Below are calculated values of formation energy, density and mean nearest-neighbour distance for 12 crystals that contain titanium. The calculations used vdW-DF-cx in SIESTA. The mean atomic mass is not a calculated result. It follows from the formula.

| crystal | mean atomic mass (u) | formation energy (eV/atom) | density (g/cm³) | mean nearest-neighbour distance (Å) |
|---|---|---|---|---|
| TiTaW2 (P4/mmm) | 149.12 | −0.0283 | 15.3 | 2.7605 |
| TiRu (CsCl type) | 74.47 | −0.7928 | 8.7 | 2.6465 |
| ZrTiGe2 (R-3m) | 71.09 | −0.6534 | 6.3 | 2.6280 |
| Hf3TiSe8 (C2/m) | 101.26 | −1.2019 | 7.1 | 2.5872 |
| TiIrBr6 (C2/c) | 89.94 | −1.1043 | 5.7 | 2.5068 |
| TiPt3Si3Ge (Pm) | 98.75 | −0.5647 | 10.4 | 2.4693 |
| TiBr2Cl2 (P2) | 55.71 | −1.7478 | 3.4 | 2.3376 |
| Ti2Br3Cl5 (P1) | 51.27 | −1.7836 | 3.2 | 2.3062 |
| ZrHfTi2N2 (P2_1) | 65.58 | −1.5490 | 7.8 | 2.1340 |
| Sr2TiRuO6 (P4/mmm) | 42.02 | −2.9030 | 5.9 | 2.1023 |
| TiSiC2 (P-4m2) | 24.99 | −0.1482 | 3.5 | 1.9545 |
| TiO2 (P4_2/nmc) | 26.62 | −3.2417 | 4.5 | 1.8982 |

TiTaW2 has the largest mean nearest-neighbour distance in the table, at 2.7605 Å. TiO2 has the smallest, at 1.8982 Å. Sorting by mean atomic mass roughly sorts by mean nearest-neighbour distance in the same direction. The match is not exact. TiPt3Si3Ge and ZrTiGe2 do not fit the tendency. The mean atomic mass is 98.75 u for TiPt3Si3Ge and 71.09 u for ZrTiGe2. The mean nearest-neighbour distance is 2.4693 Å for TiPt3Si3Ge and 2.6280 Å for ZrTiGe2, so the mean nearest-neighbour distance of TiPt3Si3Ge is smaller. Hf3TiSe8 too goes against the tendency when set beside TiRu. It has the higher mean atomic mass of the two, 101.26 u compared with 74.47 u for TiRu. Its mean nearest-neighbour distance, 2.5872 Å, is smaller than the 2.6465 Å found for TiRu.